Calculated transverse speed of sound, Young's modulus, Poisson's ratio and longitudinal speed of sound of crystals of space group I4/mmm that contain germanium

Here are 8 crystals of space group I4/mmm that contain germanium, each with its transverse speed of sound, Young's modulus, Poisson's ratio and longitudinal speed of sound as calculated with MACE-MPA-0 in MACE.

```
crystal	transverse speed of sound (km/s)	Young's modulus (GPa)	Poisson's ratio	longitudinal speed of sound (km/s)
Ni3PtSi4Ge4	2.2	95.8	0.379	5.09
ThCr2Ge2	1.8	76.3	0.380	4.05
Ni3Pt5Si8Ge8	1.9	84.4	0.396	4.63
NbGe2	3.3	221.5	0.267	5.91
Sc2Zn4FeGe2	2.6	106.9	0.305	4.99
Sc2Al4FeGe2	3.6	140.9	0.259	6.33
AlNi12SiGe2	3.1	210.3	0.308	5.89
CaGe2	1.7	36.6	0.385	3.93
```

Crystals with a higher Young's modulus tend to have a higher transverse speed of sound as well. NbGe2 and Sc2Al4FeGe2 are an exception. NbGe2 has a higher Young's modulus than Sc2Al4FeGe2 (221.5 GPa and 140.9 GPa), but a lower transverse speed of sound (3.3 km/s and 3.6 km/s). Of all entries, NbGe2 has the highest Young's modulus (221.5 GPa) and CaGe2 the lowest Young's modulus (36.6 GPa).